Calculated mean nearest-neighbour distance and band gap of crystals of space group C2 that contain nitrogen

This table gives the mean nearest-neighbour distance and band gap of 11 crystals of space group C2 that contain nitrogen as calculated with PBEsol in the unnamed code. The mean atomic mass is given for reference and is obtained from the formula alone.

| crystal | mean nearest-neighbour distance (Å) | band gap (eV) | mean atomic mass (u) |
|---|---|---|---|
| Si2Ge3SnN8 | 1.78 | 1.90 | 36.1 |
| SiGe3Sn2N8 | 1.84 | 1.29 | 42.5 |
| LiNb2AgN3F3 | 1.94 | 1.25 | 40.0 |
| Ta2Zn3CdN6 | 1.99 | 1.44 | 62.9 |
| CaMg5N4 | 2.11 | 1.09 | 21.8 |
| TiNbN2 | 2.12 | 0.00 | 42.2 |
| Au4N3Cl3 | 2.12 | 0.45 | 93.6 |
| ZrTiN2 | 2.14 | 0.00 | 41.8 |
| HfTiN2 | 2.15 | 0.00 | 63.6 |
| Zr3Hf2AlN6 | 2.15 | 0.00 | 61.8 |
| HfNbCN | 2.21 | 0.00 | 74.4 |

In most pairs of crystals, the one with the larger mean nearest-neighbour distance has the smaller band gap. The tendency does not hold for Ta2Zn3CdN6 compared with SiGe3Sn2N8. With 1.99 Å its mean nearest-neighbour distance is larger than the 1.84 Å of SiGe3Sn2N8, while its band gap of 1.44 eV is larger than 1.29 eV. CaMg5N4 and TiNbN2 have nearly the same mean nearest-neighbour distance, 2.11 Å and 2.12 Å, but clearly different band gap: 1.09 eV against 0.00 eV. Averaged over the 3 crystals that contain hafnium, the band gap is 0.00 eV, and over the remaining ones it is 0.93 eV.

These results say nothing about whether every crystal listed can be made. Some are known only from calculations.